Here we list band gap and formation energy for 16 crystals of space group Imm2 that contain arsenic. The calculations used LDA and were run in VASP. The mean atomic mass is given by the formula of each crystal. It is not a result of the calculations.

```
crystal,mean atomic mass (u),band gap (eV),formation energy (eV/atom)
Ta2AsP,116.95,0.000,-0.8177
In3SbAsP,95.35,0.000,-0.1361
In5SbAs2P2,90.77,0.000,-0.1612
In3As2P,87.55,0.000,-0.2059
NbMoAs2,84.67,0.000,-0.5299
Ga3SbAsP,72.80,0.295,-0.2353
GaIn2AsP2,72.71,0.537,-0.2595
Ga2In3As2P3,72.67,0.329,-0.2483
AlIn2AsP2,65.58,1.026,-0.3233
In2BAsP2,62.89,0.213,-0.0732
Al2GaAs3,58.08,1.302,-0.4144
B3SbAs2,50.67,0.762,0.1425
Al5SbAs2P2,46.85,0.827,-0.4225
B3SbAsP,43.35,0.479,0.0619
Al2GaAsN2,37.77,0.000,-0.8869
Al3AsP2,36.30,1.319,-0.5556
```

The table shows a trend. Where the band gap is larger, the mean atomic mass is mostly lower. Compare GaIn2AsP2 and Al2GaAsN2. GaIn2AsP2 has the larger band gap, 0.537 eV against 0.000 eV. But its mean atomic mass is higher, 72.71 u against 37.77 u. 5 crystals in the table contain aluminium. Their mean band gap is 0.895 eV, against 0.238 eV for the rest.

Band gaps from LDA are usually smaller than measured ones.